The table below lists the maximum shift of a host atom, defect formation energy and outward shift of the neighbours of 16 point defects in crystals that contain germanium, calculated with LDA in Quantum ESPRESSO.

```
crystal	crystal structure	defect	max. shift of a host atom (Å)	defect formation energy (eV)	mean outward shift of neighbours (Å)
Si5GeN8	Pm	Si vacancy (site 5 of 5), cell of 27 atoms	0.19	12.5	0.1
Ge2SiN4	Pm	Si vacancy (site 2 of 2), cell of 27 atoms	0.88	11.1	0.4
Si2GeN4	R3m	Ge vacancy (4-fold site), cell of 27 atoms	0.15	8.8	0.1
Zr2SiGeO8	I-4	O vacancy (next to 1 Si), cell of 23 atoms	0.19	6.4	-0.2
GeO2	P4_2/mnm	Ge vacancy, cell of 23 atoms	0.09	6.1	0.1
MoSiGe	I4mm	Ge-on-Mo antisite, cell of 27 atoms	0.07	4.8	0.1
Ga3InGeO8	Cm	O vacancy (site 2 of 8), cell of 25 atoms	0.25	4.7	-0.1
Si3GeO8	C2	Ge-on-Si antisite (site 1 of 2), cell of 24 atoms	0.15	3.8	0.1
Si4Ge3	R3m	Si vacancy (site 6 of 8), cell of 41 atoms	1.86	3.0	-0.5
Ge3N4	P6_3/m	N vacancy (site 2 of 2), cell of 27 atoms	0.11	2.7	-0.1
Si7Ge3	R3m	Si vacancy (site 2 of 7), cell of 29 atoms	0.34	2.5	-0.3
Mo3Ge	Pm-3n	Ge vacancy, cell of 31 atoms	0.05	2.2	-0.1
MgGePb2N4	I-4	Pb vacancy (site 1 of 2), cell of 31 atoms	0.43	2.1	0.1
V3Ge	Pm-3n	Ge-on-V antisite, cell of 32 atoms	0.11	1.8	0.0
WMoSi3Ge	P4mm	Si-on-Ge antisite, cell of 24 atoms	0.03	-0.6	0.0
Si2GeC	R3m	Si vacancy (4-fold site), cell of 27 atoms	0.43	-2.1	0.2
```

Within this set, the maximum shift of a host atom does not vary in any consistent way with the defect formation energy. The maximum shift of a host atom ranges from 0.03 Å for the Si-on-Ge antisite in WMoSi3Ge to 1.86 Å for the Si vacancy in Si4Ge3.

Only neutral defects are treated, and their energies are referenced to the pure elements, with which atoms are exchanged.